The table below lists the calculated volume per atom and maximum zone-centre phonon frequency without LO shift of 12 crystals of three elements, obtained with MACE-MPA-0 in MACE. Only the mean atomic mass was obtained without calculation, simply from the formula.

| crystal | structure | mean atomic mass (u) | volume per atom (Å³) | max. phonon at Γ, no LO shift (cm⁻¹) |
|---|---|---|---|---|
| GaIn3As4 | R3m | 89.2 | 28.3 | 233 |
| NaLaS2 | R-3m | 56.5 | 26.1 | 233 |
| Na2WSe4 | P-62m | 78.0 | 23.8 | 208 |
| AgAu2Sn | F-43m | 155.1 | 19.7 | 107 |
| Ga2Cd3Pt3 | Pmm2 | 132.7 | 18.4 | 252 |
| TiGaSb | Fdd2 | 79.8 | 18.1 | 195 |
| HfCo2Pt2 | I4/mmm | 137.3 | 15.8 | 182 |
| YTaO4 | I-4m2 | 55.6 | 15.2 | 671 |
| HfWO5 | Amm2 | 63.2 | 14.7 | 833 |
| Cu3SeO2 | P-6m2 | 50.3 | 13.7 | 429 |
| TiCo2Pd | P4mm | 68.0 | 13.3 | 224 |
| HfNbC2 | R-3m | 73.9 | 11.9 | 677 |

The maximum zone-centre phonon frequency without LO shift ranges from 107 cm⁻¹ for AgAu2Sn up to 833 cm⁻¹ for HfWO5. Next, set mean atomic mass against maximum zone-centre phonon frequency without LO shift. On the whole, the crystals with a higher mean atomic mass are those with a lower maximum zone-centre phonon frequency without LO shift. Compare Ga2Cd3Pt3 with Na2WSe4. With 132.7 u against 78.0 u, Ga2Cd3Pt3 has the higher mean atomic mass, and still its maximum zone-centre phonon frequency without LO shift is higher: 252 cm⁻¹ against 208 cm⁻¹.